# Calculated Fermi velocity and volume per atom of crystals that contain aluminium

The table lists 6 crystals that contain aluminium. For each, it gives the Fermi velocity and volume per atom. The values were calculated with vdW-DF3-opt2 in Quantum ESPRESSO 7.5.

```
crystal,mean Fermi velocity (×10⁵ m/s),volume per atom (Å³)
TaAl3 (I4/mmm),3.23,15.9
TiAlPt2 (P4/mmm),3.51,14.8
AlPt3 (Cu3Au type),3.88,14.8
AlRu (CsCl type),5.55,13.3
AlNi (CsCl type),7.18,11.9
AlPd (CsCl type),10.01,14.3
```

The volume per atom was largest for TaAl3 (15.9 Å³) and smallest for AlNi (11.9 Å³). We saw a tendency in the table. Where the Fermi velocity was higher, the volume per atom was mostly smaller. An exception appeared with AlPd. Its Fermi velocity of 10.01 ×10⁵ m/s exceeded the 5.55 ×10⁵ m/s of AlRu. Its volume per atom of 14.3 Å³ was nonetheless larger than that of AlRu, which was 13.3 Å³.